Table of band gaps for crystals that contain oxygen

The following table covers 11 crystals that contain oxygen. The band gaps given there were calculated in SIESTA with PW91. For the structures themselves, I relied on an earlier relaxation with LDA. The column for mean atomic mass requires no calculation, since it follows from the formula.

| crystal | structure | mean atomic mass (u) | band gap (eV) |
|---|---|---|---|
| CaMnO3 | cubic perovskite | 28.6 | 0.000 |
| AlGaO3 | R3c | 28.9 | 4.200 |
| Rb2Cr2O7 | C2/c | 35.2 | 2.778 |
| In2Si2O7 | C2/m | 36.2 | 3.055 |
| SrCaZr2O6 | P4/mmm | 40.6 | 3.329 |
| SrCaSn2O6 | P4/mmm | 46.1 | 1.704 |
| Ag2BiPO6 | R3 | 55.2 | 0.000 |
| BaRu2PbO6 | Imm2 | 64.3 | 0.000 |
| TiPbBi2O6 | R3 | 76.9 | 1.950 |
| ZrPbBi2O6 | R3 | 81.2 | 2.143 |
| HfPbBi2O6 | R3 | 90.0 | 2.127 |

The series TiPbBi2O6 1.950 eV, ZrPbBi2O6 2.143 eV, HfPbBi2O6 2.127 eV varies a single element down its group, but the band gap rises at some steps and falls at others. The mean atomic mass does not follow the band gap in any clear way here.